### Table of density of states near the Fermi level and distance to the site's neighbours for point defects in crystals that contain silicon

I used CP2K with optB88-vdW to calculate the density of states near the Fermi level and distance to the site's neighbours of 13 point defects in crystals that contain silicon. The table collects the results.

| crystal | crystal structure | defect | DOS within 0.4 eV of the Fermi level (states/eV per atom) | mean distance to neighbours (Å) |
|---|---|---|---|---|
| Ti3PdSi4 | Pm | 25% Bi | 0.61 | 2.9770 |
| Ni4Pt3SiGe3 | P3m1 | 11.1% Sb | 0.41 | 2.6789 |
| CaIn2Si2 | P4mm | 16.7% La | 0.24 | 3.3063 |
| Pd4Pt2Si3 | Amm2 | 16.7% Sb | 0.24 | 2.6972 |
| HfTiSi4 | Amm2 | 25% Ga | 0.31 | 2.7052 |
| TaWSi4 | C2/m | 25% Nb | 0.26 | 2.6911 |
| ZrTiSi4 | F222 | 16.7% W | 0.34 | 2.7757 |
| CoSi2 | fluorite | Rh-doped, cell of 24 atoms | 0.38 | 2.3666 |
| NbSi2 | P6_222 | 11.1% Sc | 0.30 | 2.7637 |
| SiGeSn2 | Pmm2 | 12.5% As, +0.5% biaxial strain in the (001) plane | 0.17 | 2.6885 |
| TaWMo2Si8 | Pmmm | 12.5% In | 0.32 | 2.8217 |
| LaPd2Si2 | I4/mmm | 25% Al, +1.5% biaxial strain in the (001) plane | 0.58 | 2.5393 |
| Si3Pb | P-4m2 | In-doped, cell of 32 atoms | 0.19 | 2.5947 |

The distance to the site's neighbours of CaIn2Si2 with 16.7% La, 3.3063 Å, is the largest in the table, and that of Rh-doped CoSi2, 2.3666 Å, is the smallest. The density of states near the Fermi level and the distance to the site's neighbours do not appear to be related in any clear way here.